Calculations with PBEsol+DMFT in w2dynamics supplied the maximum lasting d-shell moment and maximum instantaneous d-shell moment of the 8 crystals that contain gallium shown in the table. The geometries used here come from an earlier relaxation with PBEsol. DMFT describes the paramagnet at 600 K. The mean atomic mass is determined by the formula and is independent of the calculations.

| crystal | mean atomic mass (u) | max. lasting moment of a d shell (μB) | max. instantaneous moment of a d shell (μB) |
|---|---|---|---|
| GaRu3Ge2 (P6/mmm) | 86.4 | 0.282 | 1.5 |
| TiGa12 (Im-3) | 68.0 | 0.224 | 1.7 |
| Mn2GaCo (F-43m) | 59.6 | 2.586 | 3.0 |
| Mn3Ga (Cu3Au type) | 58.6 | 1.858 | 2.6 |
| Mn3Ga (P6_3/mmc) | 58.6 | 1.476 | 2.4 |
| Mn12AlGa3 (Im-3m) | 56.0 | 1.864 | 2.6 |
| Mn6AlGa (P4/mmm) | 53.3 | 1.579 | 2.5 |
| Mn12Al3Ga (Im-3m) | 50.6 | 1.859 | 2.6 |

Among the crystals listed, Mn2GaCo has the largest maximum lasting d-shell moment, at 2.586 μB, and TiGa12 the smallest maximum lasting d-shell moment, at 0.224 μB. On the whole, the maximum lasting d-shell moment increases with the maximum instantaneous d-shell moment, though the trend admits exceptions. Take TiGa12 and GaRu3Ge2. The maximum instantaneous d-shell moment of TiGa12 is larger, 1.7 μB against 1.5 μB, but its maximum lasting d-shell moment, 0.224 μB, is smaller than that of GaRu3Ge2, 0.282 μB.